### Results for crystals of three elements, bulk modulus and shear modulus

Calculated here with MACE-MPA-0 in MACE: bulk modulus and shear modulus of 14 crystals of three elements, one row per crystal.

| crystal | structure | bulk modulus (GPa) | shear modulus (GPa) |
|---|---|---|---|
| LaAl2C | P6_222 | 89.03 | 14.02 |
| MgZnTe2 | R3m | 40.34 | 15.92 |
| AlCu2Ag | Heusler | 115.37 | 19.12 |
| ZnFe2Se4 | spinel | 59.46 | 30.25 |
| Sn2SO3 | R-3m | 64.06 | 33.89 |
| MgNiF4 | Cmmm | 102.39 | 49.01 |
| TiAl2Rh | P4/mmm | 156.44 | 54.96 |
| CoCuSi2 | Pmc2_1 | 141.15 | 56.84 |
| Al6CuRu2 | C2/m | 141.48 | 59.65 |
| TiTaAl4 | Amm2 | 144.51 | 77.42 |
| Ta4Cr2N3 | C2/m | 197.45 | 80.32 |
| TaIr2Mo5 | P-4m2 | 256.46 | 80.46 |
| ZrTa2Si3 | P-3m1 | 126.09 | 81.21 |
| TiTaC2 | P4/mmm | 322.05 | 224.81 |

On the whole, bulk modulus and shear modulus rise together. Where the bulk modulus is higher, the shear modulus is mostly higher too. Not every pair follows the tendency. The bulk modulus of TiAl2Rh is higher than that of ZrTa2Si3 (156.44 GPa versus 126.09 GPa), while its shear modulus of 54.96 GPa is lower than the 81.21 GPa of ZrTa2Si3. At the top of the range sits TiTaC2, with a bulk modulus of 322.05 GPa. MgZnTe2 is at the bottom with 40.34 GPa. Mean bulk modulus: 209.31 GPa for the 5 crystals that contain tantalum, 101.08 GPa for all others.